**Sheets that contain zirconium: ionisation energy, electron affinity and band gap**

The table lists 10 sheets that contain zirconium with their ionisation energy, electron affinity and band gap. Every value comes from my PBE calculations in GPAW 26.7.0. The crystal structures I started from were relaxed with PBEsol.

| crystal | ionisation energy (eV) | electron affinity (eV) | band gap (eV) |
|---|---|---|---|
| ZrHfP2ICl | 5.56 | 4.446 | 1.1 |
| ZrS3 | 5.94 | 4.851 | 1.1 |
| ZrHf3S12 | 5.92 | 4.864 | 1.1 |
| Zr3HfS12 | 5.94 | 4.875 | 1.1 |
| Zr4TeSe3S4 | 5.39 | 5.082 | 0.3 |
| ZrHf2Se2S4 | 5.87 | 5.101 | 0.8 |
| ZrSe2 | 5.51 | 5.122 | 0.4 |
| Zr3HfSe6S2 | 5.54 | 5.235 | 0.3 |
| Zr2SeS3 | 5.93 | 5.316 | 0.6 |
| ZrPtSn2S8 | 6.42 | 5.335 | 1.1 |

ZrPtSn2S8 comes out on top in ionisation energy at 6.42 eV, while Zr4TeSe3S4 sits at the bottom with 5.39 eV. There is a loose tendency for crystals with a higher ionisation energy to have a larger band gap too. I'd point out Zr2SeS3 and ZrHfP2ICl as a counterexample. Zr2SeS3 has an ionisation energy of 5.93 eV and ZrHfP2ICl one of 5.56 eV, while their band gaps are 0.6 eV and 1.1 eV, so the band gap of Zr2SeS3 is smaller. Although ZrS3 and Zr2SeS3 are about level in ionisation energy, at 5.94 eV and 5.93 eV, they are well apart in band gap, at 1.1 eV and 0.6 eV. The 5 crystals that contain selenium have a mean ionisation energy of 5.65 eV. For the others it is 5.96 eV.